I calculated the band gaps of 8 crystals of space group Cm that contain tellurium with MS2 in VASP 6.6.1 and list the results in the table below. The structures used here had been relaxed beforehand with r2SCAN, a different method. Unlike the other columns, the mean atomic mass requires no calculation and is derived from the formula alone.

\begin{tabular}{lrr}
\hline
crystal & mean atomic mass (u) & band gap (eV) \\
\hline
GeSnSb2Te5 & 119 & 0.0 \\
Ge2As2Te4S & 93 & 0.0 \\
Ge3SnTe4 & 106 & 0.4 \\
Ge2Bi2Te4S & 123 & 0.5 \\
Cd6TeS5 & 80 & 0.8 \\
Sc2Ge2Te4S & 86 & 1.0 \\
Zn5HgTe6 & 108 & 1.0 \\
MgCd6Te6Se & 110 & 1.1 \\
\hline
\end{tabular}

Sorting the crystals by band gap reveals no clear pattern in the mean atomic mass. Averaged over the 5 crystals that contain germanium, the band gap is 0.4 eV. The remaining crystals average 1.0 eV.